The table lists the mean nearest-neighbour distance and density of 13 crystals of space group P4/mmm that contain oxygen, calculated with PBE in VASP. The formula alone fixes the mean atomic mass, so it is not a result of the calculations.

| crystal | mean nearest-neighbour distance (Å) | density (g/cm³) | mean atomic mass (u) |
|---|---|---|---|
| LiNiO2 | 1.92 | 5.029 | 24 |
| Ti2AlCuO6 | 2.04 | 4.218 | 28 |
| Sr2Ti3PbO9 | 2.13 | 6.016 | 45 |
| La2TiFeO6 | 2.10 | 6.540 | 48 |
| NaLiTa2O6 | 2.15 | 6.470 | 49 |
| LaAl2BiO6 | 2.06 | 7.521 | 50 |
| HfNbO4 | 2.18 | 8.715 | 56 |
| Sr2TaInO6 | 2.17 | 6.645 | 57 |
| HfTi2PbO6 | 2.10 | 8.154 | 58 |
| CsNb2BiO7 | 2.13 | 6.016 | 58 |
| Hf3NbO8 | 2.19 | 9.723 | 63 |
| In2CO | 2.33 | 7.733 | 64 |
| Cs2LuTa2O8 | 2.30 | 6.707 | 72 |

As a tendency, the mean atomic mass is higher where the mean nearest-neighbour distance is larger. Compare NaLiTa2O6 and HfTi2PbO6: NaLiTa2O6 has the larger mean nearest-neighbour distance (2.15 Å, 2.10 Å), but the lower mean atomic mass (49 u, 58 u). The tendency fails for Sr2Ti3PbO9 and LaAl2BiO6 too. With 2.13 Å against 2.06 Å, the mean nearest-neighbour distance of Sr2Ti3PbO9 is larger, yet its mean atomic mass, 45 u, is lower than the 50 u found for LaAl2BiO6. The largest mean nearest-neighbour distance belongs to In2CO, at 2.33 Å, and the smallest mean nearest-neighbour distance to LiNiO2, at 1.92 Å.